## Densities of states near the Fermi level of crystals that contain oxygen, calculated values

This brief covers 9 crystals that contain oxygen. Their densities of states near the Fermi level, as listed in the table, were calculated with SCAN in VASP 6.6.1. The structures used here are those obtained from an earlier relaxation with PBEsol. The values of mean atomic mass derive from the composition, not from the calculations.

| crystal | DOS within 0.2 eV of the Fermi level (states/eV per atom) | mean atomic mass (u) |
|---|---|---|
| Sr2CuAsO6 (Fm-3m) | 0.461 | 41 |
| RbVO2 (P4/mmm) | 0.740 | 42 |
| NaAuH2O2 (Pm) | 0.106 | 42 |
| La2MnAlO6 (P4/mmm) | 0.080 | 46 |
| SrNbO3 (cubic perovskite) | 0.233 | 46 |
| VSn2SbO6 (Pmm2) | 0.161 | 51 |
| WMoO5 (I4mm) | 0.381 | 51 |
| Pr2CuO4 (I4/mmm) | 0.457 | 58 |
| Lu2MoN2O2 (P-6m2) | 0.177 | 72 |

For these crystals, mean atomic mass and density of states near the Fermi level vary largely independently of one another. Of all entries, the density of states near the Fermi level is highest for RbVO2, at 0.740 states/eV per atom, and lowest for La2MnAlO6, at 0.080 states/eV per atom.